### Computed density, volume per atom and Fermi velocity for crystals of space group I4/mmm

This table contains density, volume per atom and Fermi velocity of 8 crystals of space group I4/mmm, computed at the RPBE level with GPAW.

\begin{tabular}{lrrr}
\hline
crystal & density (g/cm³) & volume per atom (Å³) & mean Fermi velocity (×10⁵ m/s) \\
\hline
WGe2 & 11.63 & 15.66 & 4.53 \\
MoGe2 & 8.55 & 15.61 & 3.82 \\
In & 6.73 & 28.34 & 14.02 \\
TaAl3 & 6.68 & 16.27 & 3.42 \\
HfAl3 & 6.07 & 17.74 & 6.42 \\
Cr2Al & 5.63 & 12.88 & 2.58 \\
VAl3 & 3.62 & 15.11 & 2.10 \\
LiAl3 & 2.17 & 16.80 & 10.65 \\
\hline
\end{tabular}

The volume per atom ranges from 12.88 Å³ for Cr2Al to 28.34 Å³ for In. Where the volume per atom is larger, the Fermi velocity is usually higher too.

One exception is given by TaAl3 and WGe2, with values of volume per atom of 16.27 Å³ and 15.66 Å³ and values of Fermi velocity of 3.42 ×10⁵ m/s and 4.53 ×10⁵ m/s. Here the crystal with the larger volume per atom, TaAl3, has the lower Fermi velocity. The 5 crystals that contain aluminium have a mean volume per atom of 15.76 Å³, against 19.87 Å³ for the remaining crystals.